Crystals of space group Cm: calculated Debye temperature, minimum optical phonon frequency and shear modulus

Listed below are 14 crystals of space group Cm with their Debye temperature, minimum optical phonon frequency and shear modulus, all calculated with PET-OMAD-S using UPET.

| crystal | elastic Debye temperature (K) | min. optical phonon at Γ (cm⁻¹) | shear modulus (GPa) |
|---|---|---|---|
| InB2Bi2As | 239.27 | 20.5 | 32.22 |
| Zn2CdSe2S | 252.02 | 50.7 | 24.05 |
| WSiC2 | 469.22 | 56.2 | 85.60 |
| YScAl4N6 | 657.49 | 169.2 | 77.02 |
| Cu2HgGeTeSeS2 | 220.47 | 32.8 | 21.50 |
| Cd6HgTe6Se | 152.77 | 20.6 | 13.18 |
| In4As2PN | 256.46 | 34.2 | 27.92 |
| TaSi2Ge2C | 286.18 | 62.5 | 30.91 |
| Zr2Hf3C2N3 | 548.75 | 121.3 | 158.01 |
| Al2In4SbAs5 | 250.24 | 40.2 | 26.31 |
| Si4Ge5Sn | 346.56 | 52.7 | 38.27 |
| Ge3Sn2Te4Se | 203.93 | 39.1 | 21.85 |
| HfTiC2 | 611.14 | 143.2 | 159.75 |
| In4SbAsP2 | 237.33 | 36.9 | 24.94 |

HfTiC2 has the highest shear modulus in the set, 159.75 GPa, while Cd6HgTe6Se has the lowest shear modulus, 13.18 GPa. As a tendency, the shear modulus increases with the Debye temperature. An exception appears when Zn2CdSe2S is compared with InB2Bi2As. With a Debye temperature of 252.02 K against 239.27 K, Zn2CdSe2S has the higher Debye temperature, while its shear modulus (24.05 GPa) is lower than that of InB2Bi2As (32.22 GPa). A similar exception appears for YScAl4N6 relative to Zr2Hf3C2N3. Its Debye temperature is higher (657.49 K against 548.75 K), while its shear modulus is lower (77.02 GPa against 158.01 GPa). Crystals that contain carbon, 4 in number, have a mean shear modulus of 108.57 GPa, while the rest average 30.73 GPa. A calculated result does not prove that a crystal can be made. Some of the crystals in this set exist only on paper.